For 7 crystals of space group Pm that contain phosphorus I ran PET-OMat-S calculations in UPET. The table gives the resulting mean nearest-neighbour distance, density and formation energy. The mean atomic mass is not a calculated result. It follows from the formula. Calculations of this kind do not show whether all of these crystals can be made. Some exist only on paper.

```
crystal     mean atomic mass (u)  mean nearest-neighbour distance (Å)  density (g/cm³)  formation energy (eV/atom)
Zr4As5P3                    69.4                                2.683              6.3                       −0.88
GaIn3As3P                   83.7                                2.554              5.1                       −0.25
AlIn7AsP7                   70.2                                2.530              4.5                       −0.27
Al2In2As3P                  67.4                                2.490              4.4                       −0.36
AlTlAsP                     84.3                                2.475              5.4                       −0.15
Cr3Ru3P2                    65.1                                2.350              8.5                       −0.07
BeGeAsP                     46.9                                2.262              4.1                       −0.17
```

The formation energy is highest for Cr3Ru3P2, with −0.07 eV/atom, and lowest for Zr4As5P3, with −0.88 eV/atom. A higher formation energy tends to go with a smaller mean nearest-neighbour distance, though not in every case. One exception: GaIn3As3P has a higher formation energy than Al2In2As3P, −0.25 eV/atom against −0.36 eV/atom, but its mean nearest-neighbour distance is larger, 2.554 Å against 2.490 Å.